The table below lists the maximum gap near the Fermi level, change in volume per atom and distance to the site's neighbours of 13 point defects in crystals that contain germanium, calculated with r2SCAN in VASP.

| crystal | crystal structure | defect | max. gap near the Fermi level (eV) | change in volume (%) | mean distance to neighbours (Å) |
|---|---|---|---|---|---|
| Si3Ge3N8 | P-6 | O-doped, cell of 28 atoms | 3.13 | 1.7 | 1.81 |
| Si2GeN4 | Pm | 6.25% C | 1.74 | 1.4 | 1.84 |
| GeC | R3m | Al-doped, cell of 30 atoms | 2.21 | 0.2 | 2.00 |
| Si5GeN8 | Pm | In-doped, cell of 28 atoms | 3.96 | 4.9 | 2.02 |
| TiGeO4 | I4_1/a | Nb-doped, cell of 24 atoms | 2.91 | 1.5 | 2.11 |
| SiGe2Sn3N8 | Imm2 | Ga-doped, cell of 28 atoms | 1.34 | 0.4 | 2.11 |
| MnGeO3 | R-3 | B-doped, cell of 40 atoms | 1.94 | -1.9 | 2.13 |
| ZrGeO4 | I4_1/a | Ta-doped, cell of 24 atoms | 3.53 | -1.2 | 2.17 |
| Mg2GeO4 | spinel | Se-doped, cell of 56 atoms | 2.32 | 3.6 | 2.18 |
| Si2Ge | C2/m | Al-doped, cell of 24 atoms | 0.47 | 0.6 | 2.43 |
| SiGe3 | C2/m | 4.17% Al | 0.46 | 0.2 | 2.44 |
| AlGeP | P3m1 | In-doped, cell of 24 atoms | 0.21 | 2.0 | 2.58 |
| Si5Ge | Cm | 25% Sb | 0.46 | 1.8 | 2.58 |

Crystals with a larger distance to the site's neighbours tend to have a smaller maximum gap near the Fermi level. One exception is Ta-doped ZrGeO4, whose distance to the site's neighbours of 2.17 Å is larger than the 1.84 Å of Si2GeN4 with 6.25% C, whilst its maximum gap near the Fermi level, 3.53 eV, is larger than 1.74 eV. The maximum gap near the Fermi level ranges from 0.21 eV for In-doped AlGeP to 3.96 eV for In-doped Si5GeN8. If you split the table into the 4 crystals that contain oxygen and the rest, the mean maximum gap near the Fermi level is 2.67 eV for the first group and 1.55 eV for the second.